## Shear modulus and formation energy for a set of crystals that contain tantalum

All values in the table below are results of calculations with PET-OMat-S in UPET 0.3.1. They give the shear modulus and formation energy of 11 crystals that contain tantalum.

```
crystal     structure  shear modulus (GPa)  formation energy (eV/atom)
TiTaWC3          I4mm                  176                       -0.49
TaVTeSe7           P1                   29                       -0.42
TaAl5Si2C4      P-3m1                   54                        0.04
Hf2TaNbC4        C2/m                  184                       -0.83
TiTaSiGe         Pmmm                   54                       -0.32
TaVCN          Pmn2_1                  193                       -0.75
TaNbN2           Fdd2                  220                       -1.18
TaAlCoCu         P4mm                   74                       -0.26
TaAl           P4/mmm                   53                       -0.23
TaC             P-62m                  131                       -0.20
ZrTaCoSi2       I-4m2                   54                       -0.48
```

The formation energy and the shear modulus tend to move in opposite directions across the table. An exception is TaC compared with TaVTeSe7. Although TaC has the higher formation energy, -0.20 eV/atom against -0.42 eV/atom, its shear modulus of 131 GPa is higher than the 29 GPa of TaVTeSe7. The formation energy ranges from -1.18 eV/atom for TaNbN2 to 0.04 eV/atom for TaAl5Si2C4.